### Point defects in crystals that contain magnesium compared by density of states near the Fermi level, defect formation energy, outward shift of the neighbours and maximum shift of a host atom

For 6 point defects in crystals that contain magnesium, the density of states near the Fermi level, defect formation energy, outward shift of the neighbours and maximum shift of a host atom were calculated with VASP 6.6.1 at the r2SCAN level and are given in the table.

| crystal | crystal structure | defect | DOS within 0.4 eV of the Fermi level (states/eV per atom) | defect formation energy (eV) | mean outward shift of neighbours (Å) | max. shift of a host atom (Å) |
|---|---|---|---|---|---|---|
| MgHf | R-3m | Mg vacancy, cell of 31 atoms | 0.78 | 2.1 | -0.032 | 0.061 |
| MgPd | CsCl type | Mg-on-Pd antisite, cell of 32 atoms | 0.35 | 0.0 | 0.105 | 0.105 |
| MgCuSi | P-62m | Mg-on-Si antisite (next to 3 Cu and 6 Mg), cell of 27 atoms | 0.34 | 0.9 | 0.148 | 0.173 |
| MgRuSn4 | I4/mcm | Ru-on-Mg antisite, cell of 24 atoms | 0.29 | 1.1 | -0.079 | 0.173 |
| LaMgNi4 | F-43m | La vacancy, cell of 23 atoms | 0.94 | 2.6 | -0.186 | 0.825 |
| Mg3Sb2P4 | P-43m | Mg vacancy, cell of 35 atoms | 0.27 | 2.0 | 0.392 | 0.921 |

The outward shift of the neighbours ranges from -0.186 Å for the La vacancy in LaMgNi4 to 0.392 Å for the Mg vacancy in Mg3Sb2P4. A higher density of states near the Fermi level usually goes together with a smaller outward shift of the neighbours in this table. One exception is the Mg-on-Pd antisite in MgPd. Its density of states near the Fermi level is higher than that of the Ru-on-Mg antisite in MgRuSn4 (0.35 states/eV per atom against 0.29 states/eV per atom), but its outward shift of the neighbours, 0.105 Å, is larger than that of the Ru-on-Mg antisite in MgRuSn4, -0.079 Å. Only neutral defects are considered, with energies given for exchange of atoms with the pure elements.